We calculate the maximum shift of a host atom, outward shift of the neighbours and defect formation energy of 8 point defects in crystals that contain sulfur with SevenNet-0, using SevenNet, and collect the results in the table below.

| crystal | crystal structure | defect | max. shift of a host atom (Å) | mean outward shift of neighbours (Å) | defect formation energy (eV) |
|---|---|---|---|---|---|
| Zr3HfS8 | P1 | Zr vacancy (site 1 of 3), cell of 23 atoms | 1.244 | 0.230 | 6.002 |
| BaPbSeS | R3m | Se vacancy, cell of 27 atoms | 0.253 | 0.190 | 1.854 |
| WMoS4 | – | S-on-W antisite, sheet, cell of 36 atoms | 0.215 | 0.134 | 4.509 |
| CaGa2S4 | Cccm | Ca vacancy, cell of 27 atoms | 0.115 | 0.099 | 5.655 |
| Mg3Cd3Te2S4 | Pm | Cd-on-Mg antisite (site 1 of 3), cell of 48 atoms | 0.095 | 0.094 | 1.261 |
| InCuSeS | Pmm2 | Se vacancy, cell of 31 atoms | 0.558 | 0.016 | 1.723 |
| Zn5Se4S | R3m | Se vacancy (site 1 of 4), cell of 29 atoms | 0.668 | -0.063 | 3.470 |
| ZnCd5Se3S3 | P3m1 | S-on-Se antisite (site 3 of 3), cell of 36 atoms | 0.110 | -0.090 | -0.069 |

Of all entries, the Zr vacancy in Zr3HfS8 shows the highest defect formation energy (6.002 eV) and the S-on-Se antisite in ZnCd5Se3S3 the lowest (-0.069 eV). As the outward shift of the neighbours rises, the defect formation energy tends to rise too.

Compare the Se vacancy in BaPbSeS and the Ca vacancy in CaGa2S4: the outward shift of the neighbours is 0.190 Å for the Se vacancy in BaPbSeS and 0.099 Å for the Ca vacancy in CaGa2S4, while the defect formation energy is 1.854 eV and 5.655 eV. So the Se vacancy in BaPbSeS has the larger outward shift of the neighbours but a lower defect formation energy. The mean defect formation energy is 1.745 eV for the 4 crystals that contain selenium and 4.357 eV for the rest. All defects are neutral, and their energies refer to atoms exchanged with the pure elements.